Results for point defects in crystals that contain cadmium: defect formation energy and gap between filled and empty levels

This table collects our PBEsol results for the defect formation energy and gap between filled and empty levels of 7 point defects in crystals that contain cadmium. We run all calculations in GPAW.

<table>
<tr><th>crystal</th><th>crystal structure</th><th>defect</th><th>defect formation energy (eV)</th><th>gap between filled and empty levels (eV)</th></tr>
<tr><td>Cd5HgS6</td><td>Pm</td><td>Cd vacancy (site 3 of 5), cell of 23 atoms</td><td>3.892</td><td>0.0</td></tr>
<tr><td>CdPbSe2</td><td>R-3m</td><td>Pb vacancy, cell of 27 atoms</td><td>1.744</td><td>0.0</td></tr>
<tr><td>CdZnS2</td><td>P3m1</td><td>S vacancy (next to 3 Cd and 1 Zn), cell of 35 atoms</td><td>2.086</td><td>1.8</td></tr>
<tr><td>ZnCd2TeSe2</td><td>Cm</td><td>Cd vacancy (site 4 of 4), cell of 35 atoms</td><td>2.688</td><td>0.0</td></tr>
<tr><td>ZnAl4CdO8</td><td>Cm</td><td>O vacancy (site 2 of 8), cell of 27 atoms</td><td>5.841</td><td>0.7</td></tr>
<tr><td>ZnCdAsCl</td><td>R3m</td><td>Cd-on-Zn antisite, cell of 28 atoms</td><td>0.329</td><td>0.0</td></tr>
<tr><td>MgCdTe2</td><td>P3m1</td><td>Mg vacancy, cell of 35 atoms</td><td>3.770</td><td>0.0</td></tr>
</table>

The defect formation energy ranges from 0.329 eV for the Cd-on-Zn antisite in ZnCdAsCl to 5.841 eV for the O vacancy in ZnAl4CdO8. For these crystals, the defect formation energy tells us little about the gap between filled and empty levels: the two show no clear relation. Defect energies refer to neutral defects, with atoms exchanged with the pure elements.